Calculated values of transverse speed of sound and bulk modulus across crystals that contain magnesium

For 7 crystals that contain magnesium, the table reports the transverse speed of sound and bulk modulus. All entries come from MACE-MPA-0 calculations that we run in MACE.

```
crystal,structure,transverse speed of sound (km/s),bulk modulus (GPa)
Mg3CoO4,Pm,3.8,126.1
MgBi2O6,Cmmm,2.6,114.1
Mg3CdO4,P-43m,3.1,94.1
MgCdO2,P3m1,2.5,92.3
Mg2Zn2SiGeS8,C2/m,2.7,72.8
Mg3Zn5Se8,Pm,2.2,51.6
Mg6Te2SeS3,Pmm2,2.4,46.8
```

With 126.1 GPa, Mg3CoO4 reaches the highest bulk modulus of the set. Mg6Te2SeS3 marks the other end with 46.8 GPa. The transverse speed of sound and the bulk modulus follow a common trend: where the transverse speed of sound is higher, the bulk modulus is usually higher too. The trend does not hold for Mg3CdO4 and MgBi2O6. Although the transverse speed of sound of Mg3CdO4 is higher (3.1 km/s against 2.6 km/s), its bulk modulus is lower (94.1 GPa against 114.1 GPa). The 4 crystals that contain oxygen have a mean bulk modulus of 106.6 GPa, and the remaining ones a mean bulk modulus of 57.1 GPa.